Calculated ionisation energy and band gap for films that contain phosphorus

This table covers 17 films that contain phosphorus. Its columns hold the ionisation energy and band gap, which we obtain from PBEsol calculations in VASP.

\begin{tabular}{lrrrr}
\hline
crystal & crystal structure & film & ionisation energy (eV) & band gap (eV) \\
\hline
Al4SbAsP2(11-20) & R3m & 10.0 Å & 5.002 & 0.3 \\
In5As3P2(11-20) & R3m & 8.5 Å & 5.038 & 1.0 \\
AlGaPN(010) & Cm & 8.7 Å & 4.826 & 0.8 \\
ZnIn4P4S(11-20) & R3m & 4.1 Å & 5.407 & 1.7 \\
AlGaIn2P4(010) & Cm & 8.0 Å & 5.521 & 1.7 \\
Al2In2PN3(010) & Cm & 8.8 Å & 5.354 & 0.9 \\
In2AsP(110) & – & 8 Å, As at the surface & 4.935 & 1.1 \\
Hg2PBr(11-20) & R3m & 6.4 Å & 5.684 & 1.7 \\
Ga3AsP2(100) & I-4m2 & 3.9 Å & 5.309 & 1.7 \\
Ga3As2P(100) & I-4m2 & 7.9 Å & 5.045 & 0.9 \\
AlGaIn2As3P(010) & Cm & 4.1 Å & 5.345 & 1.6 \\
In3AsP2(100) & I-4m2 & 4.2 Å & 5.195 & 1.6 \\
AlIn4As2P3(010) & Cm & 8.3 Å & 5.230 & 1.2 \\
AlGa3As3P(010) & Cm & 6.0 Å & 5.188 & 0.2 \\
NaLiAsPN4(100) & I-4 & 4.9 Å & 4.416 & 2.4 \\
LiMnPO4(100) & I-4 & 4.8 Å & 4.584 & 2.2 \\
Ga2AsP(11-20) & P3m1 & 7.8 Å & 5.359 & 1.5 \\
\hline
\end{tabular}

Of all entries, Hg2PBr(11-20) shows the highest ionisation energy (5.684 eV), while NaLiAsPN4(100) shows the lowest ionisation energy (4.416 eV). The ionisation energy does not follow the band gap in any clear way across these crystals. If we take the 3 crystals that contain nitrogen, their ionisation energy averages 4.865 eV. The rest average 5.203 eV.